### Calculated effective electron mass and formation energy, crystals of space group Amm2

We calculate effective electron mass and formation energy for 14 crystals of space group Amm2 with PBE+D3(BJ), running VASP, and list the results below. Whether each of these crystals can actually be made does not follow from the calculations, and some are known only on paper.

| crystal | electron mass (mₑ) | formation energy (eV/atom) |
|---|---|---|
| AlB5As6 | 0.15 | 0.51 |
| Ga2B4P3N3 | 0.57 | -0.06 |
| Al2B4SbN5 | 0.28 | -0.12 |
| Al2B4P3N3 | 0.50 | -0.27 |
| B3PN2 | 0.21 | -0.28 |
| Al2B4PN5 | 0.46 | -0.34 |
| GaB5PN5 | 0.48 | -0.62 |
| InB7N8 | 0.64 | -0.77 |
| ScB5N6 | 0.68 | -0.82 |
| ScB7N8 | 1.31 | -0.97 |
| MgSn3O4 | 0.31 | -1.60 |
| MgPbO2 | 0.42 | -1.64 |
| MgZnGe4O10 | 0.26 | -1.75 |
| MgSnO2 | 0.23 | -1.76 |

The effective electron mass spans from 0.15 mₑ for AlB5As6 to 1.31 mₑ for ScB7N8. In this table the effective electron mass and the formation energy show no clear relation. The 9 crystals that contain nitrogen have a mean effective electron mass of 0.57 mₑ. The others average 0.27 mₑ.